### Results for point defects in crystals that contain hafnium: defect formation energy, maximum shift of a host atom and outward shift of the neighbours

For 11 point defects in crystals that contain hafnium, the defect formation energy, maximum shift of a host atom and outward shift of the neighbours come from calculations with PBE in VASP. The table collects them.

| crystal | crystal structure | defect | defect formation energy (eV) | max. shift of a host atom (Å) | mean outward shift of neighbours (Å) |
|---|---|---|---|---|---|
| HfWO5 | Pm | O vacancy (site 4 of 5), cell of 27 atoms | 4.340 | 1.084 | 0.248 |
| HfO2 | Pca2_1 | Hf vacancy, cell of 23 atoms | 5.486 | 0.805 | 0.254 |
| Hf3As2S3 | P-62m | S vacancy, cell of 23 atoms | 2.285 | 0.186 | 0.127 |
| ZrHfCN | R3m | Hf vacancy, cell of 27 atoms | 5.424 | 0.155 | 0.135 |
| ZrHfAl4C5 | R3m | Al vacancy (site 4 of 4), cell of 32 atoms | 5.595 | 0.147 | 0.141 |
| ZrHfTiN3 | P3m1 | Ti vacancy, cell of 23 atoms | 2.958 | 0.100 | 0.093 |
| ZrHfTi2Se8 | Pm | Hf-on-Ti antisite (site 2 of 2), cell of 24 atoms | −0.785 | 0.092 | 0.061 |
| Hf5Si3 | P6_3/mcm | Hf vacancy (15-fold site), cell of 31 atoms | 2.391 | 0.087 | 0.004 |
| HfWO4 | P4/mmm | Hf-on-W antisite, cell of 24 atoms | −6.150 | 0.043 | 0.032 |
| Hf3TaSi8 | C222 | Ta-on-Hf antisite (next to 4 Hf and 10 Si), cell of 24 atoms | 0.263 | 0.035 | −0.016 |
| Hf | hcp | Hf vacancy, cell of 35 atoms | 2.231 | 0.032 | −0.012 |

- The maximum shift of a host atom and the outward shift of the neighbours tend to rise together. A larger maximum shift of a host atom usually comes with a larger outward shift of the neighbours.
- An exception to the trend: the S vacancy in Hf3As2S3 has a larger maximum shift of a host atom than the Al vacancy in ZrHfAl4C5 (0.186 Å against 0.147 Å), but a smaller outward shift of the neighbours (0.127 Å against 0.141 Å).
- The Hf vacancy in HfO2 has the largest outward shift of the neighbours in the table, 0.254 Å. The Ta-on-Hf antisite in Hf3TaSi8 has the smallest, −0.016 Å.

All defects here are neutral. The energies refer to exchange of atoms with the pure elements.